We use GPAW with PBE to calculate the density of states near the Fermi level and defect formation energy of 12 point defects in crystals that contain aluminium. The table shows the results.

```
crystal         crystal structure                                                                                       defect  DOS within 0.4 eV of the Fermi level (states/eV per atom)  defect formation energy (eV)
TiTaAl4                      Amm2                                                   Al vacancy (site 4 of 4), cell of 35 atoms                                                      0.463                          2.04
Ta2Nb2Al10CuAg             I4/mmm                                                          Al-on-Nb antisite, cell of 32 atoms                                                      0.408                          1.10
Ti4AlGeC2                   P-6m2                Al-on-Ge antisite, −1.2% biaxial strain in the (0001) plane, cell of 32 atoms                                                      0.390                          0.37
Al2CuRh                    P4/mmm                                                                 Al vacancy, cell of 31 atoms                                                      0.341                          1.65
TaNbAl6                      C2/m                            Nb-on-Al antisite (next to 8 Al, 3 Nb and 1 Ta), cell of 24 atoms                                                      0.336                          1.74
Al5Ni2                   P6_3/mmc                                         Al vacancy (next to 8 Al and 3 Ni), cell of 27 atoms                                                      0.334                          0.66
Al2Cu                      I4/mcm                                                          Al-on-Cu antisite, cell of 24 atoms                                                      0.308                          0.32
Al3Ag                      P4/mmm                     Al interstitial, −1% biaxial strain in the (001) plane, cell of 33 atoms                                                      0.307                          2.69
Al3CuAg2                     P3m1                                                             H interstitial, cell of 25 atoms                                                      0.292                          0.84
Al3Cu2                      P-3m1                                                             H interstitial, cell of 31 atoms                                                      0.275                          0.82
LiAl2Ni                   Heusler                                                                 Ni vacancy, cell of 31 atoms                                                      0.252                          2.54
Be4AlCu                      Imm2  Cu-on-Be antisite (12-fold site), −4.5% biaxial strain in the (110) plane, cell of 36 atoms                                                      0.164                         -0.10
```

The Al vacancy in TiTaAl4 has the highest density of states near the Fermi level in the table (0.463 states/eV per atom), and the Cu-on-Be antisite in Be4AlCu has the lowest density of states near the Fermi level (0.164 states/eV per atom). For this set of crystals, knowing the defect formation energy tells us little about the density of states near the Fermi level. If we split the table, the 3 crystals that contain tantalum reach a mean density of states near the Fermi level of 0.402 states/eV per atom, and the rest reach 0.296 states/eV per atom.

All defects here are neutral. Their energies refer to atoms exchanged with the pure elements.